Here we have 11 crystals of space group P3m1 that contain arsenic, and for each of them the elastic constant C13, lattice parameter a, elastic constant C44 and Young's modulus as calculated with PBEsol. The calculations were run in the unnamed plane-wave code.

```
crystal,C13 (GPa),a (Å),C44 (GPa),Young's modulus (GPa)
TaMoAsC,173.33,3.057,210,354
HfTiAsC,129.04,3.239,33,77
ZrHfAsC,141.20,3.397,45,132
GaBAs2,36.54,3.658,50,147
AlGa2AsP2,39.70,3.903,42,119
Al6GaBAs8,37.63,3.925,33,100
AlGaIn4As6,31.64,4.193,24,74
In6SbAs3P2,31.22,4.293,21,66
GaIn5SbAs5,29.55,4.293,21,66
In4SbAs2P,30.14,4.332,20,62
Mg2AsI,8.87,4.423,5,23
```

There is an inverse tendency here: a higher elastic constant C13 usually comes with a smaller lattice parameter a. One exception is ZrHfAsC compared with HfTiAsC. Although the elastic constant C13 of ZrHfAsC is higher, at 141.20 GPa against 129.04 GPa, its lattice parameter a of 3.397 Å is larger than the 3.239 Å of HfTiAsC.

Averaged over the 3 crystals that contain carbon, the lattice parameter a comes to 3.231 Å. For the remaining crystals the mean is 4.127 Å. No crystal in the table exceeds Mg2AsI in lattice parameter a, which reaches 4.423 Å there, and none falls below TaMoAsC, at 3.057 Å.